# Tin-doped crystals that contain sulfur: distance to the site's neighbours and maximum gap near the Fermi level

This entry collects the distance to the site's neighbours and maximum gap near the Fermi level of 10 tin-doped crystals that contain sulfur. The values are results of r2SCAN+rVV10 calculations performed with the unnamed code.

| crystal | crystal structure | defect | mean distance to neighbours (Å) | max. gap near the Fermi level (eV) |
|---|---|---|---|---|
| Bi4Sb2Te8S | C2/m | Sn-doped, cell of 30 atoms | 3.056 | 0.33 |
| SrAlGaS4 | P4/nbm | Sn-doped, cell of 28 atoms | 2.540 | 2.24 |
| WS2 | P6_3/mmc | Sn-doped, cell of 24 atoms | 2.511 | 0.65 |
| CrCuS2 | R3m | Sn-doped, cell of 28 atoms | 2.666 | 0.43 |
| MoS2 | P6_3/mmc | Sn-doped, cell of 24 atoms | 2.977 | 0.42 |
| Al4TeSeS2 | P3m1 | Sn-doped, cell of 32 atoms | 2.748 | 0.72 |
| ZnS | P6_3mc | Sn-doped, cell of 32 atoms | 2.682 | 1.15 |
| AlAgS2 | P3m1 | Sn-doped, cell of 36 atoms | 2.622 | 1.44 |
| ZrP2S6 | P4_2/m | Sn-doped, cell of 36 atoms | 2.413 | 1.83 |
| GeS | Pnma | Sn-doped, cell of 32 atoms | 2.631 | 1.30 |

Of the crystals in the table, Sn-doped SrAlGaS4 has the largest maximum gap near the Fermi level, at 2.24 eV, and Sn-doped Bi4Sb2Te8S the smallest, at 0.33 eV. Crystals with a larger distance to the site's neighbours tend, on the whole, to have a smaller maximum gap near the Fermi level.

Compare Sn-doped GeS and Sn-doped WS2: the distance to the site's neighbours is larger for Sn-doped GeS (2.631 Å against 2.511 Å), whereas the maximum gap near the Fermi level of Sn-doped GeS is larger (1.30 eV against 0.65 eV). This does not follow the tendency. Another departure concerns Sn-doped Al4TeSeS2 and Sn-doped CrCuS2. Although Sn-doped Al4TeSeS2 possesses the larger distance to the site's neighbours of the two, 2.748 Å as opposed to 2.666 Å, its maximum gap near the Fermi level of 0.72 eV is larger than that of Sn-doped CrCuS2, which is 0.43 eV.